Lattice parameter a and band gap in crystals with the zinc-blende structure that contain carbon, computed values

Below are 9 crystals with the zinc-blende structure that contain carbon. We calculated their lattice parameter a and band gap with LDA, using SIESTA 5.4.2. Compared with measurements, LDA usually gives smaller band gaps.

| crystal | a (Å) | band gap (eV) |
|---|---|---|
| MoC | 4.64 | 0.00 |
| HfC | 4.95 | 0.22 |
| NbC | 4.78 | 0.00 |
| CO | 4.27 | 0.00 |
| SiC | 4.34 | 1.32 |
| GeC | 4.56 | 1.67 |
| ZrC | 5.02 | 0.39 |
| TaC | 4.76 | 0.00 |
| TiC | 4.66 | 0.30 |

Plot lattice parameter a against band gap for these crystals. The points show no clear pattern. Going down a group gives this series: TiC 0.30 eV, ZrC 0.39 eV, HfC 0.22 eV. The band gap shows no steady rise or fall.